### Point defects in crystals that contain phosphorus, with computed maximum shift of a host atom and defect formation energy

Listed below are the maximum shift of a host atom and defect formation energy of 16 point defects in crystals that contain phosphorus. None of the values is taken from experiment: each was calculated with MACE-MPA-0+D3(BJ), with MACE used for the runs.

```
crystal     crystal structure                                                                      defect  max. shift of a host atom (Å)  defect formation energy (eV)
BaP2H4O4                 Ccce                                                Ba vacancy, cell of 43 atoms                            0.6                         7.842
BP                          –                                          P vacancy, sheet, cell of 31 atoms                            0.1                         5.367
Al3As2P                  P3m1                                 Al vacancy (next to 4 As), cell of 23 atoms                            0.4                         3.820
Al2AsP                  P-4m2                                                 P vacancy, cell of 63 atoms                            0.3                         3.636
Al4Ga2As5P                 Cm                                  Al vacancy (site 4 of 4), cell of 35 atoms                            0.4                         3.585
Al2In3AsP4                R3m                                  Al vacancy (site 1 of 2), cell of 29 atoms                            2.0                         3.558
Al2Ga3AsP4               Imm2                  Al-on-P antisite (next to 3 Al and 1 Ga), cell of 30 atoms                            0.1                         2.978
AlGa2SbP2                Imm2  P interstitial, −2.25% biaxial strain in the (001) plane, cell of 31 atoms                            1.2                         2.180
AlInP2                    R3m                         P vacancy (next to 1 Al and 3 In), cell of 27 atoms                            0.5                         1.772
Al2GaAs2P                  Cm                                          P-on-Ga antisite, cell of 36 atoms                            0.1                         1.732
In4As3P                 P-43m                                                 P vacancy, cell of 31 atoms                            0.5                         1.627
GaIn3As2P2               Pmm2                  In-on-P antisite (next to 2 Ga and 2 In), cell of 32 atoms                            0.2                         1.618
Ga2InP3                P6_3mc                         P vacancy (next to 1 Ga and 3 In), cell of 35 atoms                            0.5                         1.301
AlGa2P3                  C2/m                                           Al interstitial, cell of 25 atoms                            2.4                         1.249
GaAlP2                    R3m                                         Ga-on-Al antisite, cell of 28 atoms                            0.0                         0.327
Ga4SbAs2P                Pmm2                                         As-on-Sb antisite, cell of 32 atoms                            0.1                        −0.462
```

- Of the crystals listed, the Ba vacancy in BaP2H4O4 has the highest defect formation energy (7.842 eV), while the As-on-Sb antisite in Ga4SbAs2P has the lowest defect formation energy (−0.462 eV).
- The defect formation energy and the maximum shift of a host atom appear to vary independently of each other in this set.
- Averaged over the 9 crystals that contain gallium, the defect formation energy comes to 1.612 eV, against 3.946 eV for the crystals that do not.
- A similar defect formation energy does not guarantee a similar maximum shift of a host atom. For the Al vacancy in Al4Ga2As5P and the Al vacancy in Al2In3AsP4, the defect formation energy is 3.585 eV and 3.558 eV, but the maximum shift of a host atom is 0.4 Å and 2.0 Å.

Neutral defects are considered, and the energies are referred to the pure elements as the source and sink of atoms.